## Crystals that contain zinc: minimum optical phonon frequency and volume per atom

We compute the minimum optical phonon frequency and volume per atom of 9 crystals that contain zinc with Stillinger-Weber, using LAMMPS 22 Jul 2025, and collect the results in the table.

```
crystal               min. optical phonon at Γ (cm⁻¹)  volume per atom (Å³)
Zn3HgTe3S (P3m1)                                 35.8                 27.10
Zn2HgS3 (I2_12_12_1)                           -203.1                 20.32
ZnCdSe2 (P-4m2)                                 105.5                 25.11
Zn3HgTe4 (P6_3mc)                                46.4                 29.62
ZnHg3Se2S2 (P3m1)                                35.1                 25.13
HgZnTe2 (P-4m2)                                  64.4                 30.92
ZnCd2Hg2Se5 (Imm2)                               40.0                 26.80
Zn4TeSeS2 (R3m)                                  53.9                 22.92
ZnSe (P6_422)                                    77.5                 21.62
```

We find no clear link between the minimum optical phonon frequency and the volume per atom in this set. Averaged over the 4 crystals that contain sulfur, the minimum optical phonon frequency comes to -19.6 cm⁻¹, against 66.8 cm⁻¹ for the rest. In the table of phonon frequencies, a negative value represents an imaginary frequency. A structure with such a frequency is not stable in this form.